All values in the following table come from r2SCAN calculations in VASP 6.6.1 and give the density and mean nearest-neighbour distance of 8 crystals of space group P2_13.

```
crystal,density (g/cm³),mean nearest-neighbour distance (Å)
RhSi,8.458,2.48
WPbO4,7.515,1.88
WGeO4,5.536,1.81
MgPt,11.386,2.64
GaPt,14.752,2.60
In2AsP,5.614,2.57
WSnO4,6.141,1.85
NbPdSe,8.001,2.59
```

Crystals with a larger mean nearest-neighbour distance mostly have a higher density as well, although the trend is not strict. One exception to this is In2AsP, which has a larger mean nearest-neighbour distance than WPbO4 (2.57 Å against 1.88 Å), yet its density of 5.614 g/cm³ is lower than the 7.515 g/cm³ of WPbO4. A clean trend appears in the series WGeO4 5.536 g/cm³, WSnO4 6.141 g/cm³, WPbO4 7.515 g/cm³: as one element is exchanged for the next one down its group, the density goes up at each step.